### Hydrogen interstitials and their defect formation energy and density of states near the Fermi level

The table contains 15 hydrogen interstitials. For each crystal it shows the defect formation energy and density of states near the Fermi level, calculated with PBEsol in GPAW.

\begin{tabular}{lrrrr}
\hline
crystal & crystal structure & defect & defect formation energy (eV) & DOS within 0.4 eV of the Fermi level (states/eV per atom) \\
\hline
MnB2 & P6/mmm & H interstitial, cell of 25 atoms & 2.027 & 0.31 \\
Mg2MnB6 & C2/m & H interstitial, cell of 28 atoms & 0.778 & 0.32 \\
Re2W & P-3m1 & H interstitial, cell of 25 atoms & -0.013 & 0.82 \\
Hf & fcc & H interstitial, cell of 28 atoms & -0.716 & 1.35 \\
TiPd2MoSi4 & P4/mmm & H interstitial, cell of 33 atoms & 0.603 & 0.47 \\
Be3Ni & I4/mmm & H interstitial, cell of 37 atoms & 0.492 & 0.24 \\
NiRhAs & P4/nmm & H interstitial, cell of 25 atoms & 1.081 & 0.27 \\
MgAgSb & I-4m2 & H interstitial, +1.2\% biaxial strain in the (001) plane, cell of 25 atoms & 1.180 & 0.18 \\
Zr2CS & P6\_3/mmc & H interstitial, cell of 33 atoms & 0.996 & 0.25 \\
Nb5Te4 & I4/m & H interstitial, cell of 28 atoms & -0.196 & 0.61 \\
Al12W & Im-3 & H interstitial, cell of 27 atoms & 0.224 & 0.29 \\
Pt2Si3 & P6\_3/mmc & H interstitial, cell of 31 atoms & 0.894 & 0.26 \\
Be4GaRe & F-43m & H interstitial, cell of 25 atoms & 0.350 & 0.45 \\
ZrWC & P3m1 & H interstitial, cell of 28 atoms & -0.905 & 0.51 \\
KCu4S3 & P4/mmm & H interstitial, cell of 33 atoms & 0.497 & 0.40 \\
\hline
\end{tabular}

The table shows a tendency for the density of states near the Fermi level to decrease as the defect formation energy increases. Some crystals do not fit this tendency. The H interstitial in MnB2 and the H interstitial in Be3Ni do not follow this tendency. The H interstitial in MnB2 has the higher defect formation energy (2.027 eV against 0.492 eV), but its density of states near the Fermi level is higher (0.31 states/eV per atom against 0.24 states/eV per atom). The highest density of states near the Fermi level in the table belongs to the H interstitial in Hf (1.35 states/eV per atom), and the lowest to the H interstitial in MgAgSb (0.18 states/eV per atom). Two conventions apply to the defect energies: the defects are neutral, and atoms are exchanged with the pure elements.